Crystals that contain sulfur: mean nearest-neighbour distance and minimum direct gap

The table lists 12 crystals that contain sulfur with their mean nearest-neighbour distance and minimum direct gap. All values come from LAK calculations run in VASP.

```
crystal               mean nearest-neighbour distance (Å)  minimum direct gap (eV)
MgS (P6_3mc)                                         2.45                    4.573
NaNbS2 (P6_3/mmc)                                    2.61                    1.474
CdS (P6_3mc)                                         2.59                    1.759
Pb2SO5 (C2/m)                                        1.79                    3.694
InAgSeS (I2_12_12_1)                                 2.57                    0.947
Cd2HgS3 (I-4m2)                                      2.59                    1.052
Au2S (Pn-3m)                                         2.32                    2.428
Na3SbS4 (I-43m)                                      2.58                    2.732
ZnS (rock salt)                                      2.56                    2.953
OsS2 (Pa-3)                                          2.28                    0.798
Pb2TeS (P4/mmm)                                      3.21                    0.737
AlCuS2 (R3m)                                         2.24                    0.288
```

In the table, Pb2TeS has the largest mean nearest-neighbour distance. That value is 3.21 Å. At the other end sits Pb2SO5, with 1.79 Å. Put the minimum direct gap next to the mean nearest-neighbour distance. No clear pattern shows up in this set.